Density of states near the Fermi level and surface energy of films with (10-11) faces

Here we have calculated the density of states near the Fermi level and surface energy for 6 films with (10-11) faces, using r2SCAN as the method and VASP 6.6.1 as the program, and collected the results in a table.

| crystal | crystal structure | film | DOS within 0.2 eV of the Fermi level (states/eV per atom) | surface energy (J/m²) |
|---|---|---|---|---|
| Ta2N(10-11) | P-31m | 13.4 Å | 0.5 | 3.020 |
| ZrO(10-11) | P-62m | 7.8 Å | 0.3 | 1.683 |
| HfB2(10-11) | P6/mmm | 10.6 Å | 0.2 | 3.080 |
| GeSb2Te2Se2(10-11) | R-3m | 7.1 Å | 0.4 | 0.143 |
| AlAg4(10-11) | R-3m | 5.0 Å | 0.3 | 0.968 |
| Ir3W(10-11) | P6_3/mmc | 16.1 Å | 0.7 | 3.421 |

If we compare the surface energy with the density of states near the Fermi level, no clear pattern appears in these data. Reading down the column, we find that the surface energy is highest for Ir3W(10-11), at 3.421 J/m², and lowest for GeSb2Te2Se2(10-11), at 0.143 J/m².